### Comparison of band gap and ionisation energy across films that contain magnesium

This table collects the band gap and ionisation energy of 8 films that contain magnesium. The values come from HSE06 calculations carried out in the unnamed plane-wave code. The structures used here are those obtained by relaxation with PBEsol.

```
crystal	crystal structure	film	band gap (eV)	ionisation energy (eV)
MgZn2P2(11-20)	–	8 Å, Zn at the surface	1.66	4.98
MgZnO2(010)	C2/m	7.5 Å	2.38	5.57
Mg2ZnO3(11-20)	P-3m1	9.0 Å	2.94	5.61
MgZn4Se4S(11-20)	R3m	4.0 Å	3.52	6.52
MgZnSe2(11-20)	R3m	12.2 Å	3.18	6.57
La2MgHfO6(11-20)	–	11 Å, O at the surface	5.18	6.72
La2MgHfSeO5(11-20)	–	11 Å, Se at the surface	3.76	7.53
MgTaNbO6(100)	P-42_1m	9.5 Å	4.39	9.15
```

Crystals with a larger band gap tend to have a higher ionisation energy as well. MgZn4Se4S(11-20) and MgZnSe2(11-20) depart from this. MgZn4Se4S(11-20) has the larger band gap (3.52 eV against 3.18 eV), yet its ionisation energy is lower (6.52 eV against 6.57 eV). Dividing the table by whether the crystals contain zinc gives 5 crystals with a mean band gap of 2.74 eV and a remainder with a mean of 4.44 eV. The band gap ranges from 1.66 eV for MgZn2P2(11-20) to 5.18 eV for La2MgHfO6(11-20).